Calculated densities of states near the Fermi level for crystals of space group R3m

This file holds densities of states near the Fermi level for 15 crystals of space group R3m. The values come from revPBE calculations run in SIESTA 5.4.2. The structures used here come from an earlier relaxation with PBE. The mean atomic mass is not a calculated result. It follows from the formula.

```
crystal     mean atomic mass (u)  DOS within 0.2 eV of the Fermi level (states/eV per atom)
HfCdAu2Sn2                153.71                                                       0.23
TaNbMo3                   112.34                                                       0.52
HfTaSiC                    99.88                                                       0.60
HfMoCN                     75.11                                                       0.40
MgIrP2                     69.62                                                       0.49
TiTaSiC                    67.23                                                       0.59
TiTa2Nb2N5                 66.56                                                       0.46
Ti2Ta2NbC5                 61.06                                                       0.31
TaVMo2C4                   58.98                                                       0.51
K2RuBr3Cl3                 58.37                                                       0.65
ZrMoCN                     53.30                                                       0.39
MgRhP2                     47.29                                                       0.54
MgRuP2                     46.83                                                       0.87
CrMoCN                     43.49                                                       0.41
Si2GeC                     35.20                                                       0.22
```

Among these crystals, the density of states near the Fermi level of MgRuP2 is highest, at 0.87 states/eV per atom. The density of states near the Fermi level of Si2GeC is lowest, at 0.22 states/eV per atom. In this table, the density of states near the Fermi level says little about the mean atomic mass. 3 crystals in the table contain phosphorus. Their mean density of states near the Fermi level is 0.63 states/eV per atom, against 0.44 states/eV per atom for the rest.